# Defect formation energy and gap between filled and empty levels of point defects in crystals that contain gallium

This table reports calculated defect formation energy and gap between filled and empty levels for 9 point defects in crystals that contain gallium. The calculations were made with rVV10 in the unnamed code.

```
crystal        crystal structure                                                                               defect  defect formation energy (eV)  gap between filled and empty levels (eV)
AlGa7Se5S3                  P3m1                                            S vacancy (site 2 of 3), cell of 47 atoms                          3.15                                     0.296
Li3AlGa2Se3S3                 Cm                                           Li vacancy (site 2 of 2), cell of 35 atoms                          2.47                                     0.000
GaInSeS                    P-6m2                                                  In-on-Ga antisite, cell of 32 atoms                          0.27                                     0.310
GaIn3Se3S                   P3m1                                                         Ga vacancy, cell of 31 atoms                          2.24                                     0.000
Ga8Se5S3                    P3m1                                                    Cu interstitial, cell of 49 atoms                          1.78                                     0.000
AlGa2Te3                    C2/m                                                     O interstitial, cell of 37 atoms                         −3.41                                     0.911
GaIn3Se4                      Cm  Se vacancy (site 1 of 4), +1% biaxial strain in the (10-10) plane, cell of 31 atoms                          2.52                                     0.093
Ga4TeSe3                    P3m1                                                  Ga-on-Te antisite, cell of 32 atoms                          1.85                                     0.000
Al3Ga5Se4S4                 P3m1                                            S vacancy (site 2 of 4), cell of 47 atoms                          3.15                                     0.513
```

In this table, the gap between filled and empty levels and the defect formation energy show no clear relation to each other. Of the crystals in the table, 4 contain aluminium. Their mean gap between filled and empty levels is 0.430 eV, compared with 0.081 eV for the remaining ones.

The defects are neutral, and their energies refer to atoms exchanged with the pure elements.